## Crystals of space group Fm-3m: minimum direct gap and density

The table lists 12 crystals of space group Fm-3m together with their minimum direct gap and density, as calculated with r2SCAN+rVV10 in VASP 6.6.1.

| crystal | minimum direct gap (eV) | density (g/cm³) |
|---|---|---|
| Ba2TiSnO6 | 3.459 | 6.70 |
| TiSnPb2O6 | 3.094 | 8.86 |
| Cs2TeCl6 | 2.996 | 3.61 |
| Cs2SeCl6 | 2.921 | 3.49 |
| ZrTiPb2O6 | 2.896 | 8.26 |
| K2NaRhF6 | 2.624 | 3.73 |
| NaTl2RhF6 | 2.370 | 7.24 |
| BaSrTi2O6 | 2.234 | 5.62 |
| Rb2SnBr6 | 1.539 | 4.30 |
| NaHf2BiO6 | 1.419 | 8.48 |
| KHf2BiO6 | 1.386 | 8.55 |
| Cs2PtI6 | 0.598 | 5.55 |

The density is highest for TiSnPb2O6 and lowest for Cs2SeCl6, with values of 8.86 g/cm³ and 3.49 g/cm³. Knowing the minimum direct gap of a crystal in this table tells us little about its density. The mean density is 7.75 g/cm³ among the 6 crystals that contain oxygen and 4.65 g/cm³ among those that don't.